The formation energy and mean nearest-neighbour distance of 9 crystals of space group I-42m were calculated with MACE-MPA-0 in MACE and are tabulated below.

| crystal | formation energy (eV/atom) | mean nearest-neighbour distance (Å) |
|---|---|---|
| Al4Sb3P | −0.245 | 2.507 |
| MnCu2SnSe4 | −0.348 | 2.476 |
| LiMg2InS4 | −1.189 | 2.463 |
| TaGeSn2O8 | −2.013 | 1.967 |
| ZrSn3O8 | −2.122 | 2.042 |
| LiLaSn2O6 | −2.226 | 2.148 |
| SrNb2PbO6 | −2.497 | 2.189 |
| ZrNb2SnO8 | −2.544 | 2.047 |
| ZrHf2SiO8 | −3.444 | 1.895 |

The formation energy broadly follows the mean nearest-neighbour distance: crystals whose mean nearest-neighbour distance is larger mostly have a higher formation energy. The tendency does not hold for SrNb2PbO6 and TaGeSn2O8: the mean nearest-neighbour distance of SrNb2PbO6 is larger (2.189 Å against 1.967 Å), while its formation energy is lower (−2.497 eV/atom against −2.013 eV/atom). The formation energy ranges from −3.444 eV/atom for ZrHf2SiO8 to −0.245 eV/atom for Al4Sb3P. Averaged over the 6 crystals that contain oxygen, the formation energy is −2.474 eV/atom, compared with −0.594 eV/atom for the rest.